# Calculated transverse speed of sound and formation energy of crystals of three elements

We calculate the transverse speed of sound and formation energy of 16 crystals of three elements with MACE-MPA-0 in MACE, and the table below gives the results. The mean atomic mass does not come from the calculations: it follows from the formula.

| crystal | structure | transverse speed of sound (km/s) | mean atomic mass (u) | formation energy (eV/atom) |
|---|---|---|---|---|
| GaInO3 | P6_3/mmc | 3.3 | 46.51 | -1.882 |
| Sc4Al3N7 | R3m | 5.8 | 25.63 | -1.590 |
| PbAs2O6 | P-31m | 2.9 | 50.34 | -1.445 |
| Ta2NbN3 | R32 | 3.7 | 82.80 | -1.094 |
| Hf2GeN4 | Pm | 2.2 | 69.38 | -1.024 |
| NbCr2N3 | Immm | 3.2 | 39.82 | -0.569 |
| LiInTe2 | Fd-3m | 1.7 | 94.24 | -0.546 |
| K5Sr2Bi3 | I4/mmm | 1.5 | 99.77 | -0.527 |
| Sn5Te4Se | I4/mmm | 1.8 | 118.29 | -0.324 |
| Ti2AlCu | P4/mmm | 3.2 | 46.57 | -0.233 |
| MnCoGe2 | P6/mmm | 3.2 | 64.78 | -0.198 |
| In3SbP2 | I-4m2 | 2.1 | 88.03 | -0.169 |
| Fe3Co4Pt5 | Pmmm | 2.6 | 114.89 | -0.161 |
| Au4PbBi | F-43m | 1.0 | 200.68 | -0.072 |
| MnFe2Co | P-6m2 | 2.8 | 56.39 | 0.062 |
| WGeC2 | R3m | 2.7 | 70.12 | 0.467 |

Sc4Al3N7 has the highest transverse speed of sound in the table, 5.8 km/s, and Au4PbBi has the lowest transverse speed of sound, 1.0 km/s. We see mean atomic mass and transverse speed of sound move in opposite directions in most rows: a crystal with a higher mean atomic mass usually has a lower transverse speed of sound.

Ta2NbN3 and PbAs2O6 go against this tendency: Ta2NbN3 has the higher mean atomic mass (82.80 u against 50.34 u), yet its transverse speed of sound is higher, 3.7 km/s against 2.9 km/s. For the remaining crystals the mean transverse speed of sound is 2.4 km/s, while for the 4 that contain nitrogen it is 3.7 km/s.